This table brings together 10 crystals that contain zinc and their longitudinal speed of sound, shear modulus and elastic constant C12. The numbers come from PET-OMAD-S calculations run in UPET. Unlike the other columns, the mean atomic mass needs no calculation: it comes straight from the formula.

| crystal | structure | longitudinal speed of sound (km/s) | mean atomic mass (u) | shear modulus (GPa) | C12 (GPa) |
|---|---|---|---|---|---|
| ZnCd4Te5 | R3m | 3.2 | 115.30 | 15.20 | 29.3 |
| ZnCd2Te3 | P3m1 | 3.4 | 112.17 | 16.79 | 30.6 |
| BaZn | R-3m | 2.9 | 101.36 | 15.44 | 13.2 |
| ZnCd2TeSe2 | P3m1 | 3.6 | 95.96 | 16.88 | 38.7 |
| SrZn2Ag2 | I4/mmm | 3.4 | 86.82 | 15.10 | 28.0 |
| Zn5CdTe3S3 | P3m1 | 4.1 | 76.52 | 23.26 | 39.7 |
| Zn3Be2Hg3S8 | P3m1 | 4.3 | 67.03 | 26.78 | 49.4 |
| Mg2Zn2TeS3 | P3m1 | 4.8 | 50.39 | 20.50 | 43.6 |
| ZnS | wurtzite | 5.4 | 48.72 | 35.04 | 56.3 |
| Mg4ZnSb | R-3m | 4.7 | 47.39 | 24.14 | 27.9 |

If you sort the crystals by shear modulus, the longitudinal speed of sound generally climbs along with it, if not at every single step. BaZn goes against this: its shear modulus is higher than that of SrZn2Ag2 (15.44 GPa against 15.10 GPa), yet its longitudinal speed of sound is lower (2.9 km/s against 3.4 km/s).

If we split the table, the 4 crystals that contain sulfur come to a mean shear modulus of 26.39 GPa, against 17.26 GPa for all others. Looking down the shear modulus column, the largest value belongs to ZnS (35.04 GPa) and the smallest to SrZn2Ag2 (15.10 GPa).